**The net spin moment per atom and density of crystals of three elements**

Calculations with PBEsol in the unnamed code gave the net spin moment per atom and density of 14 crystals of three elements, which are collected in the table below. The mean atomic mass did not come from the calculations. It was obtained directly from the formula of each crystal.

| crystal | structure | net moment per atom (μB) | mean atomic mass (u) | density (g/cm³) |
|---|---|---|---|---|
| FePd4Pt3 | I4/mmm | 0.62 | 133 | 15.3 |
| LiMnBi2 | P4/nmm | 0.83 | 120 | 8.7 |
| CeGa3Pt | I-4m2 | 0.09 | 109 | 9.9 |
| TbCuAs2 | P4/nmm | 1.51 | 93 | 8.6 |
| Co3Ag3Sn2 | R-3m | 0.41 | 92 | 10.0 |
| Fe5Ni4Pt3 | Pm | 1.42 | 92 | 12.6 |
| Fe2NiIr | P4/mmm | 1.67 | 91 | 12.6 |
| CoCuAg2 | Heusler | 0.38 | 85 | 10.1 |
| Co9CuAg2 | Pm | 1.20 | 67 | 9.7 |
| MnCrAs2 | Pmc2_1 | 0.75 | 64 | 7.7 |
| Gd2CuO4 | I4/mmm | 2.00 | 63 | 8.4 |
| Ti4Co5Ni | P4/mmm | 0.08 | 54 | 7.5 |
| CrCoSi2 | P2_1 | 0.12 | 42 | 6.2 |
| ZnCuO2 | P3m1 | 0.04 | 40 | 5.8 |

On the whole, where the density was higher, the mean atomic mass was higher too. Compared with LiMnBi2, Fe2NiIr had a higher density, 12.6 g/cm³ against 8.7 g/cm³, and yet a lower mean atomic mass, 91 u against 120 u, contrary to the tendency.

LiMnBi2 was the less dense of the two even though its atoms were heavier than those of Fe2NiIr. The reason was that they took up more room, with a volume per atom of 22.9 Å³ against 12.0 Å³. The 3 crystals that contain iron had a mean density of 13.5 g/cm³, compared with 8.4 g/cm³ for the others.